I calculated the minimum direct gaps of 7 crystals that contain gallium with PBEsol. The program used was GPAW 26.7.0. The results are collected in the table. The mean atomic mass depends only on the chemical formula. It is therefore not a calculated property.

```
crystal            minimum direct gap (eV)  mean atomic mass (u)
AlGa5Sb6 (P3m1)                      0.171                 92.18
AlGa2Sb3 (C222_1)                    0.496                 88.62
VGaS4 (Cmcm)                         0.555                 41.48
Al3Ga2Sb5 (Imm2)                     0.807                 82.92
Ga3AsP2 (Cmc2_1)                     1.082                 57.67
AlGa5N6 (P3m1)                       1.817                 38.30
AlGa5N6 (R3)                         2.299                 38.30
```

In most cases, a higher mean atomic mass goes with a smaller minimum direct gap. Comparing Al3Ga2Sb5 and VGaS4 shows an exception. The mean atomic mass is higher for Al3Ga2Sb5 (82.92 u) than for VGaS4 (41.48 u). The minimum direct gap, however, is larger for Al3Ga2Sb5 (0.807 eV) than for VGaS4 (0.555 eV). I split the table into two groups. The 3 crystals that contain antimony have a mean minimum direct gap of 0.491 eV. For the rest, the mean is 1.438 eV.